# Point defects in crystals that contain cobalt: maximum atomic spin moment, density of states near the Fermi level and defect formation energy

Let's look at 13 point defects in crystals that contain cobalt. We use VASP with PBE to calculate their maximum atomic spin moment, density of states near the Fermi level and defect formation energy, and the table sums them up.

| crystal | crystal structure | defect | max. spin moment of an atom (μB) | DOS within 0.4 eV of the Fermi level (states/eV per atom) | defect formation energy (eV) |
|---|---|---|---|---|---|
| V2CoNiSi2 | P-4m2 | Si-on-Ni antisite, cell of 24 atoms | 0.531 | 0.77 | 2.210 |
| Fe3CoB2 | Fmm2 | Fe vacancy (next to 4 B, 4 Co and 7 Fe), cell of 35 atoms | 2.261 | 0.80 | 1.900 |
| Co | I4/mmm | Co vacancy, +2.4% biaxial strain in the (001) plane, cell of 26 atoms | 1.742 | 1.18 | 1.815 |
| CoRh | R-3m | Co vacancy, cell of 31 atoms | 1.933 | 1.46 | 1.811 |
| FeCoNiPt | P4/mmm | Co vacancy, cell of 31 atoms | 2.960 | 0.89 | 1.789 |
| CoIr | R-3m | Ir vacancy, −1.5% biaxial strain in the (0001) plane, cell of 31 atoms | 1.651 | 1.43 | 1.752 |
| Fe2Co2NiPt | P4mm | Co vacancy (13-fold site), cell of 23 atoms | 2.837 | 0.88 | 1.103 |
| AlCo | CsCl type | Co-on-Al antisite, cell of 32 atoms | 1.543 | 0.60 | 0.748 |
| FeCoPd | I4mm | Fe-on-Pd antisite, cell of 27 atoms | 2.874 | 0.94 | 0.234 |
| Zr2Co21B6 | Fm-3m | B interstitial, cell of 30 atoms | 1.653 | 0.97 | 0.033 |
| Fe4Co3Ni | Im-3m | Fe-on-Ni antisite, cell of 32 atoms | 2.762 | 0.84 | -0.358 |
| CoPd3 | Cu3Au type | Pd-on-Co antisite, cell of 32 atoms | 2.106 | 1.41 | -0.427 |
| CoNiCu4 | R-3m | Ni-on-Co antisite, cell of 24 atoms | 1.637 | 0.99 | -0.696 |

Knowing the defect formation energy of a crystal here tells us little about its density of states near the Fermi level. We treat all defects as neutral, and we take their energies for atoms exchanged with the pure elements.